### Density of states at the Fermi level and mean nearest-neighbour distance of films that contain silicon

The table below lists the density of states at the Fermi level and mean nearest-neighbour distance of 11 films that contain silicon. All values were calculated with PBE in the unnamed code.

| crystal | crystal structure | film | DOS at the Fermi level (states/eV per atom) | mean nearest-neighbour distance (Å) |
|---|---|---|---|---|
| CaMgZr2Si4(010) | – | 8 Å, Mg at the surface | 0.831 | 2.61 |
| TiW3Si3Ge2(110) | – | 14 Å, Ti at the surface | 0.708 | 2.60 |
| CaZrSi2(010) | Amm2 | 6.1 Å | 0.703 | 2.64 |
| WSiGe(110) | – | 14 Å, Ge at the surface | 0.618 | 2.58 |
| TiSi2(010) | Immm | 15.4 Å | 0.575 | 2.63 |
| NiPtSiGe(010) | – | 12 Å, Pt at the surface | 0.529 | 2.37 |
| Ni2PdPtSi2Ge2(010) | – | 12 Å, Pd at the surface | 0.511 | 2.38 |
| Ni2PtRuSi2Ge2(010) | – | 12 Å, Ru at the surface | 0.482 | 2.35 |
| Ni2SiGe(001) | P2_1/m | 11.5 Å | 0.426 | 2.31 |
| Si2GeC(11-20) | R3m | 6.9 Å | 0.289 | 2.01 |
| Si9Pb(11-20) | R3m | 4.0 Å | 0.239 | 2.36 |

At the top end, the density of states at the Fermi level of CaMgZr2Si4(010) was 0.831 states/eV per atom. At the bottom end was Si9Pb(11-20), with a density of states at the Fermi level of 0.239 states/eV per atom. Crystals with a larger mean nearest-neighbour distance tended to have a higher density of states at the Fermi level as well. An exception to this was CaZrSi2(010): its mean nearest-neighbour distance (2.64 Å) was larger than that of CaMgZr2Si4(010) (2.61 Å), but its density of states at the Fermi level (0.703 states/eV per atom) was lower than that of CaMgZr2Si4(010) (0.831 states/eV per atom). Another exception was TiSi2(010) compared with TiW3Si3Ge2(110). With 2.63 Å, TiSi2(010) had the larger mean nearest-neighbour distance (against 2.60 Å for TiW3Si3Ge2(110)), yet we obtained a lower density of states at the Fermi level for TiSi2(010), 0.575 states/eV per atom against 0.708 states/eV per atom.